# Calculated refractive index at 589 nm and volume per atom: crystals of space group Pm

Here you find 15 crystals of space group Pm. For each of them, the refractive index at 589 nm and volume per atom were calculated with r2SCAN in VASP 6.6.1, and the table shows the results.

```
crystal       refractive index at 589 nm  volume per atom (Å³)
AlGa4In3Sb8                         4.38                  31.3
In3SbAsP                            4.00                  29.7
AlGa4In3As8                         3.80                  24.8
Si3Sn3P8                            4.11                  23.6
Mg3ZnSe2S2                          2.26                  23.5
AlGa4In3P8                          3.45                  22.2
Si3Sn3N8                            2.32                  13.3
AlGa4In3N8                          2.54                  12.8
ZnGa2In2CdO8                        2.14                  12.3
AlGa7C6                             3.53                  12.2
Al3Ga5C6                            3.30                  12.0
MgZnGa2In2O8                        2.02                  11.7
ZnGa2In2CuO8                        2.13                  11.7
Al3GaC3                             2.97                  11.6
Si5SnN8                             2.10                  11.3
```

The volume per atom and the refractive index at 589 nm tend to move together in this table, although not every pair of crystals follows the pattern. Not every pair fits. Take Mg3ZnSe2S2 (volume per atom 23.5 Å³, refractive index at 589 nm 2.26) and AlGa7C6 (volume per atom 12.2 Å³, refractive index at 589 nm 3.53): Mg3ZnSe2S2 has the larger volume per atom, yet its refractive index at 589 nm is lower.

Comparing ZnGa2In2CdO8 with Al3GaC3 gives another case of this kind. Of the two, ZnGa2In2CdO8 has the larger volume per atom (12.3 Å³, compared with 11.6 Å³), yet its refractive index at 589 nm (2.14) is lower than that of Al3GaC3 (2.97). With 4.38, the refractive index at 589 nm of AlGa4In3Sb8 is the highest in this table. The refractive index at 589 nm of MgZnGa2In2O8, 2.02, is the lowest. The volume per atom is practically the same for ZnGa2In2CdO8 (12.3 Å³) and for AlGa7C6 (12.2 Å³). Even so, the refractive index at 589 nm of ZnGa2In2CdO8 is 2.14 and that of AlGa7C6 is 3.53.